### Films that contain oxygen: ionisation energy and minimum direct gap

Below are calculated values of ionisation energy and minimum direct gap for 10 films that contain oxygen. The calculations used PBEsol in Quantum ESPRESSO. The geometries used here come from an earlier relaxation with PBE.

| crystal | crystal structure | film | ionisation energy (eV) | minimum direct gap (eV) |
|---|---|---|---|---|
| HfSiO4(001) | I4_1/a | 10.5 Å | 7.47 | 4.7 |
| HfO2(100) | – | 10 Å, O at the surface | 7.05 | 4.2 |
| ZrTiO4(100) | I-4m2 | 3.9 Å | 7.24 | 3.9 |
| ScAlO3(001) | Pnma | 9.9 Å | 6.39 | 3.5 |
| PbCO3(010) | Pnma | 10.5 Å | 6.76 | 3.4 |
| LaNO4(110) | I4_1/amd | 10.0 Å | 6.10 | 3.1 |
| Nb2O5(100) | C2/m | 12.9 Å | 5.90 | 2.4 |
| Ta2O5(010) | Cmmm | 19.7 Å | 5.67 | 1.9 |
| Hf2Ge3O10(001) | – | 7 Å, Hf at the surface | 3.85 | 1.4 |
| In2O3(0001) | R-3c | 9.8 Å | 6.48 | 1.3 |

The ionisation energy and the minimum direct gap tend to rise together. Some crystals do not follow this. In2O3(0001) has a higher ionisation energy than Nb2O5(100), at 6.48 eV against 5.90 eV. Yet its minimum direct gap is smaller, at 1.3 eV against 2.4 eV. Of all entries, HfSiO4(001) shows the highest ionisation energy (7.47 eV). The lowest ionisation energy belongs to Hf2Ge3O10(001) (3.85 eV).